## Mean nearest-neighbour distance and effective electron mass in crystals that contain oxygen from calculations

For 10 crystals that contain oxygen, the mean nearest-neighbour distance and effective electron mass were calculated with PBEsol. The calculations were done in ABINIT 10.8.3. The table shows the results.

| crystal | mean nearest-neighbour distance (Å) | electron mass (mₑ) |
|---|---|---|
| HfSiGeSnO8 (Imm2) | 1.858 | 0.30 |
| MgGeO3 (R32) | 1.932 | 0.31 |
| HfSi2SnO8 (I-4m2) | 1.710 | 0.43 |
| NbBiO4 (I4_1/amd) | 1.932 | 0.48 |
| SrTiO3 (cubic perovskite) | 2.105 | 0.54 |
| Hf2SiSnO8 (I-4m2) | 1.838 | 0.56 |
| Sr2NbBiO6 (I4/m) | 2.136 | 0.57 |
| BaSrHf2O6 (I-42m) | 2.199 | 0.62 |
| BaSrTi2O6 (Imm2) | 2.062 | 0.63 |
| RbO (P6_3/mmc) | 2.203 | 1.25 |

When the effective electron mass is larger, the mean nearest-neighbour distance is usually larger too. One exception can be seen when Hf2SiSnO8 is compared with MgGeO3. Hf2SiSnO8 has the larger effective electron mass, 0.56 mₑ against 0.31 mₑ. But its mean nearest-neighbour distance is smaller, 1.838 Å against 1.932 Å. HfSi2SnO8 and HfSiGeSnO8 are another exception. HfSi2SnO8 has the larger effective electron mass, with 0.43 mₑ against 0.30 mₑ. Still, its mean nearest-neighbour distance of 1.710 Å is smaller than the 1.858 Å of HfSiGeSnO8. The effective electron mass ranges from 0.30 mₑ for HfSiGeSnO8 to 1.25 mₑ for RbO.